A table of maximum atomic spin moment and band gap on the k-point mesh for crystals of space group P2/c

For 16 crystals of space group P2/c, the maximum atomic spin moment and band gap on the k-point mesh were calculated with r2SCAN using VASP, and the results are collected in the following table. The crystal structures had been relaxed beforehand with PBE+U. Gaps under 0.1 eV are given as zero. Derived from the formula alone, the mean atomic mass is not a calculated result.

| crystal | max. spin moment of an atom (μB) | gap on the k-point mesh (eV) | mean atomic mass (u) |
|---|---|---|---|
| Rb2VMnF8 | 3.9 | 0.00 | 35.73 |
| MnReO4 | 4.4 | 0.00 | 50.86 |
| NaNiMo2O8 | 1.9 | 0.00 | 33.46 |
| Cr4PbO9 | 2.9 | 0.00 | 39.94 |
| MnTlW2O8 | 4.4 | 0.00 | 62.92 |
| RbVMn2O7 | 2.6 | 0.11 | 32.57 |
| VAlW2O8 | 1.9 | 0.20 | 47.80 |
| NaV2NiO7 | 0.9 | 0.26 | 26.87 |
| KV2NiO7 | 0.9 | 0.36 | 28.33 |
| RbV2NiO7 | 0.9 | 0.38 | 32.55 |
| K2VNiF8 | 1.7 | 0.42 | 28.32 |
| NaMnW2O8 | 3.7 | 0.78 | 47.80 |
| YNb2CoO8 | 3.0 | 0.98 | 38.47 |
| NaV2CrO7 | 2.8 | 1.48 | 26.26 |
| CsV2CrO7 | 2.8 | 1.54 | 36.25 |
| NaFeW2O8 | 4.1 | 1.95 | 47.88 |

RbVMn2O7 and RbV2NiO7 have nearly the same mean atomic mass, 32.57 u and 32.55 u, but clearly different maximum atomic spin moment, 2.6 μB and 0.9 μB. In most cases, a crystal with a higher mean atomic mass also has a larger maximum atomic spin moment. An exception to the tendency is found in VAlW2O8 and Rb2VMnF8, where the mean atomic mass is higher for VAlW2O8 (47.80 u versus 35.73 u) while the maximum atomic spin moment of VAlW2O8 is smaller (1.9 μB versus 3.9 μB). In the comparison of RbV2NiO7 with NaV2CrO7, the tendency is broken once more. Here RbV2NiO7 has the higher mean atomic mass of the two, at 32.55 u against 26.26 u, whereas its maximum atomic spin moment of 0.9 μB is smaller than the 2.8 μB of NaV2CrO7.